## Distance to the site's neighbours, substitution energy and change in volume per atom of point defects in crystals that contain arsenic

The table lists the distance to the site's neighbours, substitution energy and change in volume per atom of 9 point defects in crystals that contain arsenic. The values were calculated with r2SCAN in the unnamed code.

| crystal | crystal structure | defect | mean distance to neighbours (Å) | substitution energy (eV) | change in volume (%) |
|---|---|---|---|---|---|
| AlGa7As8 | Pm | N-doped, cell of 32 atoms | 2.047 | 1.13 | −4.084 |
| Ga2AsN | R3m | C-doped, cell of 28 atoms | 2.053 | 0.91 | −0.571 |
| ZnGeAs2 | I-42d | B-doped, cell of 32 atoms | 2.139 | 1.16 | −3.226 |
| Cu3AsS4 | Pmn2_1 | P-doped, cell of 32 atoms | 2.232 | 0.91 | 0.015 |
| Al8SbAs7 | C2 | Zn-doped, cell of 32 atoms | 2.491 | 1.27 | −0.159 |
| InAs | zinc blende | Ge-doped, cell of 32 atoms | 2.542 | 1.51 | −0.348 |
| CdGeAs2 | I-42d | In-doped, cell of 32 atoms | 2.611 | 0.12 | 1.421 |
| GaInBiAs | R3m | Pb-doped, cell of 28 atoms | 2.881 | 1.07 | 1.698 |
| Sn4As3 | R-3m | Sb-doped, cell of 28 atoms | 3.016 | 0.28 | 1.477 |

Most crystals with a larger distance to the site's neighbours also show a larger change in volume per atom. Ge-doped InAs and P-doped Cu3AsS4 are an exception. Ge-doped InAs has the larger distance to the site's neighbours (2.542 Å against 2.232 Å). Yet its change in volume per atom is smaller, at −0.348 % against 0.015 %. Among these crystals, the change in volume per atom is largest for Pb-doped GaInBiAs and smallest for N-doped AlGa7As8. The values are 1.698 % and −4.084 %.

The energies refer to neutral defects, with atoms exchanged with the pure elements.